Calculations with PBEsol in the unnamed plane-wave code provided the minimum direct gap, electron affinity and ionisation energy of the 9 films with (10-11) faces listed here.

```
crystal          crystal structure             film  minimum direct gap (eV)  electron affinity (eV)  ionisation energy (eV)
C(10-11)                       R-3  7.1 Å, H-capped                    4.221                    1.03                     4.1
TiZnO3(10-11)                  R-3           12.5 Å                    2.889                    3.89                     6.7
Hf2CN4(10-11)                P-3m1            5.7 Å                    2.837                    2.89                     5.6
TiO2(10-11)                 P6_222            3.9 Å                    2.713                    4.75                     7.5
CaSnO3(10-11)                  R-3            4.5 Å                    2.560                    2.26                     4.8
KSbO3(10-11)                   R-3            9.1 Å                    2.517                    2.22                     4.7
ZnGeO3(10-11)                  R-3            8.2 Å                    1.751                    5.45                     7.2
SrMg2As2(10-11)              P-3m1           10.1 Å                    1.501                    2.47                     3.9
Si(10-11)                 P6_3/mmc  7.3 Å, H-capped                    1.301                    3.76                     4.7
```

Within this set, knowing the ionisation energy of a crystal says little about its minimum direct gap. Of the crystals listed, C(10-11) has the largest minimum direct gap (4.221 eV) and Si(10-11) the smallest (1.301 eV).